## Table of effective electron mass and band gap for sheets that contain tellurium

The calculations used r2SCAN+rVV10 as implemented in the unnamed code. They were carried out for 9 sheets that contain tellurium. The table gives the resulting effective electron mass and band gap.

```
crystal	form	electron mass (mₑ)	band gap (eV)
Bi2Te3	2 layers	0.1	0.9
BiSbTe3	2 layers	0.1	0.7
Bi3SbTe5Se	2 layers	0.1	0.8
GeBi2Te4	2 layers	0.1	0.9
WTe2	2 layers	0.3	1.1
ScInTe3	single layer	0.3	0.8
WMoTe4	single layer	0.4	1.2
MoTe4Br	single layer	0.5	1.3
MoTe2	3 layers	0.5	1.0
```

MoTe4Br has the largest band gap of the table, 1.3 eV. BiSbTe3 has the smallest, 0.7 eV. In most pairs of crystals, the one with the larger band gap also has the larger effective electron mass. Compare Bi2Te3 with ScInTe3. Bi2Te3 has the larger band gap of the two, 0.9 eV against 0.8 eV. Its effective electron mass is still smaller, 0.1 mₑ against 0.3 mₑ. This pair is an exception. Taken together, the 3 crystals that contain molybdenum average 1.2 eV in band gap. The remaining crystals average 0.9 eV.